**Films with (11-20) faces: calculated mean nearest-neighbour distance and surface energy**

The following values of mean nearest-neighbour distance and surface energy for 12 films with (11-20) faces are calculated, not measured. The calculations used PET-MAD-S 1.6 as implemented in UPET 0.3.1.

```
crystal           crystal structure   film  mean nearest-neighbour distance (Å)  surface energy (J/m²)
Mg3HgTe3S(11-20)               P3m1  6.7 Å                               2.6242                  0.310
Hg2TeS(11-20)                   R3m  8.8 Å                               2.5764                  0.131
AlInSbAs(11-20)                 R3m  4.4 Å                               2.5198                  0.426
Ga3SbP2(11-20)                 P3m1  4.0 Å                               2.3548                  0.532
SnGeSiC(11-20)                  R3m  3.7 Å                               1.9974                  0.974
WMoN2(11-20)                   P3m1  5.8 Å                               1.9380                  1.357
ZnAlInO4(11-20)                 R3m  6.6 Å                               1.8963                  1.279
AlN(11-20)                 P6_3/mmc  8.3 Å                               1.8822                  2.266
MoSiC2(11-20)                   R3m  7.7 Å                               1.8774                  2.078
AlInCu2O4(11-20)              P-3m1  4.7 Å                               1.8524                  1.145
TiSi3C4(11-20)                 P3m1  4.7 Å                               1.8314                  2.528
B2PN(11-20)                     R3m  7.2 Å                               1.6342                  0.612
```

As a rule, though not always, a larger mean nearest-neighbour distance comes with a lower surface energy. The tendency does not hold for WMoN2(11-20) and B2PN(11-20). Although WMoN2(11-20) has a larger mean nearest-neighbour distance (1.9380 Å, against 1.6342 Å for B2PN(11-20)), its surface energy of 1.357 J/m² is higher than the 0.612 J/m² of B2PN(11-20). The same departure is seen for AlN(11-20) relative to AlInCu2O4(11-20), where AlN(11-20) has the larger mean nearest-neighbour distance (1.8822 Å against 1.8524 Å) and yet a surface energy that is higher (2.266 J/m² versus 1.145 J/m²). Mg3HgTe3S(11-20) has the largest mean nearest-neighbour distance in the table, at 2.6242 Å, while B2PN(11-20) has the smallest, at 1.6342 Å.